# The maximum zone-centre phonon frequency without LO shift, formation energy and minimum optical phonon frequency of crystals of three elements

Here we turn to 12 crystals of three elements. Their maximum zone-centre phonon frequency without LO shift, formation energy and minimum optical phonon frequency, as calculated with PBE in VASP, are listed in the table that follows.

```json
[
  {"crystal": "B2PN", "structure": "P-4m2", "max. phonon at Γ, no LO shift (cm⁻¹)": 895.9, "formation energy (eV/atom)": -0.2893, "min. optical phonon at Γ (cm⁻¹)": 412.38},
  {"crystal": "TiCr2Mo", "structure": "Heusler", "max. phonon at Γ, no LO shift (cm⁻¹)": 303.9, "formation energy (eV/atom)": -0.0092, "min. optical phonon at Γ (cm⁻¹)": 232.58},
  {"crystal": "VZn2Al", "structure": "P4/mmm", "max. phonon at Γ, no LO shift (cm⁻¹)": 325.4, "formation energy (eV/atom)": -0.1477, "min. optical phonon at Γ (cm⁻¹)": 155.70},
  {"crystal": "AlGa2P3", "structure": "Imm2", "max. phonon at Γ, no LO shift (cm⁻¹)": 423.3, "formation energy (eV/atom)": -0.4891, "min. optical phonon at Γ (cm⁻¹)": 101.54},
  {"crystal": "TaCo2Ag", "structure": "P4/mmm", "max. phonon at Γ, no LO shift (cm⁻¹)": 252.2, "formation energy (eV/atom)": 0.0896, "min. optical phonon at Γ (cm⁻¹)": 94.51},
  {"crystal": "Zr2SiGe", "structure": "Pmmm", "max. phonon at Γ, no LO shift (cm⁻¹)": 315.5, "formation energy (eV/atom)": -0.5813, "min. optical phonon at Γ (cm⁻¹)": 86.61},
  {"crystal": "Ni2RuSi6", "structure": "P-3m1", "max. phonon at Γ, no LO shift (cm⁻¹)": 379.4, "formation energy (eV/atom)": -0.3453, "min. optical phonon at Γ (cm⁻¹)": 73.62},
  {"crystal": "LiBeAs", "structure": "P6_3/mmc", "max. phonon at Γ, no LO shift (cm⁻¹)": 605.6, "formation energy (eV/atom)": -0.4459, "min. optical phonon at Γ (cm⁻¹)": 69.33},
  {"crystal": "LiBSe2", "structure": "R3m", "max. phonon at Γ, no LO shift (cm⁻¹)": 762.4, "formation energy (eV/atom)": -0.3097, "min. optical phonon at Γ (cm⁻¹)": 65.28},
  {"crystal": "Pb3SeS2", "structure": "P-3m1", "max. phonon at Γ, no LO shift (cm⁻¹)": 220.1, "formation energy (eV/atom)": -0.5499, "min. optical phonon at Γ (cm⁻¹)": 33.90},
  {"crystal": "Ba2TeO", "structure": "P3m1", "max. phonon at Γ, no LO shift (cm⁻¹)": 312.9, "formation energy (eV/atom)": -1.7869, "min. optical phonon at Γ (cm⁻¹)": 24.31},
  {"crystal": "SnTeO4", "structure": "Cmmm", "max. phonon at Γ, no LO shift (cm⁻¹)": 628.9, "formation energy (eV/atom)": -1.1984, "min. optical phonon at Γ (cm⁻¹)": -83.65}
]
```

The table suggests that the formation energy generally follows the minimum optical phonon frequency: crystals whose minimum optical phonon frequency is higher mostly have a formation energy that is higher too. The tendency does not hold for B2PN and TaCo2Ag. With a higher minimum optical phonon frequency (412.38 cm⁻¹ against 94.51 cm⁻¹), B2PN still has a lower formation energy (-0.2893 eV/atom against 0.0896 eV/atom). The formation energy ranges from -1.7869 eV/atom for Ba2TeO up to 0.0896 eV/atom for TaCo2Ag. When we look at the phonon frequencies listed in the table, any negative value stands for an imaginary frequency, which means the crystal is not stable in the structure given here.